Using the unnamed code with PBEsol, we computed net spin moment per atom and lattice parameter a for 11 crystals with the spinel structure. The values follow.

```
crystal  net moment per atom (μB)    a (Å)
Co2NiO4                      0.29   7.9696
ZnNi2O4                      0.29   8.1518
Cr2CuO4                      0.71   8.2433
MgCr2O4                      0.86   8.3282
Ga2CoO4                      0.43   8.3319
TiFe2O4                      1.14   8.3940
MgFe2O4                      1.25   8.3987
CdNi2O4                      0.28   8.4359
MnIn2O4                      0.00   9.0040
Cr2FeS4                      0.29   9.6962
Cr2CdS4                      0.86  10.1503
```

No clear link between the lattice parameter a and the net spin moment per atom appears here. The net spin moment per atom spans from 0.00 μB for MnIn2O4 to 1.25 μB for MgFe2O4.